## Crystals with the Heusler structure that contain tin: maximum zone-centre phonon frequency without LO shift, lattice parameter a and density

The table below gives the maximum zone-centre phonon frequency without LO shift, lattice parameter a and density of 9 crystals with the Heusler structure that contain tin, calculated with PET-MAD-S 1.6 in UPET.

\begin{tabular}{lrrr}
\hline
crystal & max. phonon at Γ, no LO shift (cm⁻¹) & a (Å) & density (g/cm³) \\
\hline
CdAg2Sn & 99.89 & 6.86 & 9.213 \\
Ag2AuSn & 123.03 & 6.75 & 11.488 \\
Li2CdSn & 309.82 & 6.65 & 5.526 \\
Li2MgSn & 348.23 & 6.62 & 3.595 \\
LiAg2Sn & 266.46 & 6.61 & 7.836 \\
Ag2PdSn & 148.49 & 6.59 & 10.253 \\
CuAg2Sn & 140.55 & 6.54 & 9.441 \\
Cu2AgSn & 154.34 & 6.30 & 9.374 \\
LiPd2Sn & 348.14 & 6.30 & 9.001 \\
\hline
\end{tabular}

At 11.488 g/cm³, the density of Ag2AuSn exceeds that of every other entry, and at 3.595 g/cm³, the density of Li2MgSn is below all the rest. As a rule, though not without exceptions, the crystals with a higher density are those with a lower maximum zone-centre phonon frequency without LO shift. Ag2PdSn and CdAg2Sn illustrate an exception: the density of Ag2PdSn (10.253 g/cm³) is higher than that of CdAg2Sn (9.213 g/cm³), but the maximum zone-centre phonon frequency without LO shift of Ag2PdSn (148.49 cm⁻¹) is higher than that of CdAg2Sn (99.89 cm⁻¹).